Listed here are 13 crystals of four elements with their density and mean nearest-neighbour distance, calculated with PBE in VASP 6.6.1.

| crystal | density (g/cm³) | mean nearest-neighbour distance (Å) |
|---|---|---|
| HfTa2CrN4 (P3m1) | 10.4 | 1.979 |
| Mg6ZnCd3O10 (Pm) | 5.4 | 2.165 |
| TaSi2Ge2C (P3m1) | 6.1 | 2.176 |
| YMn6Ge2Sn4 (P6/mmm) | 8.0 | 2.653 |
| Hg3PbTe2Se2 (Pm) | 7.1 | 2.780 |
| KNa2AuO2 (Imm2) | 4.1 | 2.261 |
| ZnCdHg8S10 (C222) | 6.7 | 2.538 |
| NbInSn2O6 (Amm2) | 5.9 | 2.010 |
| RbTaCuN2 (P-4m2) | 6.3 | 2.275 |
| Na2Ca2SbAs (Pmm2) | 3.1 | 2.946 |
| Sr7CaTi8O24 (Pm-3m) | 4.8 | 2.128 |
| BaCaTi2O6 (P4mm) | 4.7 | 2.032 |
| Pb4AsTe2Br (P-1) | 7.6 | 3.073 |

Of all entries, HfTa2CrN4 has the highest density (10.4 g/cm³). Na2Ca2SbAs has the lowest (3.1 g/cm³). In this set, the density does not follow the mean nearest-neighbour distance in any clear way.

HfTa2CrN4 and NbInSn2O6 are close in mean nearest-neighbour distance (1.979 Å, 2.010 Å) but not in density (10.4 g/cm³, 5.9 g/cm³). The 3 crystals that contain calcium have a mean density of 4.2 g/cm³. The others have a mean of 6.8 g/cm³.